### Data set of films that contain gallium with electron affinity, ionisation energy and band gap

This table lists 13 films that contain gallium with their electron affinity, ionisation energy and band gap. All values were calculated with LDA in GPAW. Before these calculations, the crystal structures had been relaxed with PBEsol.

| crystal | crystal structure | film | electron affinity (eV) | ionisation energy (eV) | band gap (eV) |
|---|---|---|---|---|---|
| GaAgSe2(110) | I-42d | 6.3 Å | 4.61 | 5.951 | 1.3 |
| AgGaS2(110) | I-42d | 10.0 Å | 4.57 | 6.158 | 1.6 |
| AlGaInP3(010) | Imm2 | 7.9 Å | 4.44 | 5.552 | 1.1 |
| Al2GaP3(010) | Imm2 | 11.6 Å | 4.43 | 5.630 | 1.2 |
| Ga3AsP2(010) | Cm | 11.7 Å | 4.41 | 5.351 | 0.9 |
| GaIn2P3(11-20) | P3m1 | 8.1 Å | 4.25 | 5.465 | 1.2 |
| Ga4Sb2AsP(11-20) | – | 8 Å, P at the surface | 4.24 | 5.021 | 0.8 |
| Ga2SbAs(11-20) | – | 8 Å, As at the surface | 4.22 | 4.937 | 0.7 |
| GaAlN2(110) | – | 10 Å, Al at the surface | 4.18 | 4.755 | 0.6 |
| GaAgTe2(110) | I-42d | 8.9 Å | 4.18 | 5.376 | 1.2 |
| GaN(10-10) | wurtzite | 5.5 Å | 4.10 | 6.073 | 2.0 |
| GaAlAs2(110) | Pmn2_1 | 10.8 Å | 4.09 | 5.033 | 0.9 |
| CaLiGaAs2(11-20) | P3m1 | 4.2 Å | 3.22 | 4.527 | 1.3 |

Sorting by band gap brings out a trend: the ionisation energy is mostly higher where the band gap is larger, even if not in every case. Against this tendency, CaLiGaAs2(11-20) has a larger band gap than Ga3AsP2(010) (1.3 eV against 0.9 eV) but a lower ionisation energy (4.527 eV against 5.351 eV). The 5 crystals that contain arsenic have a mean band gap of 0.9 eV. For the others, the mean is 1.3 eV.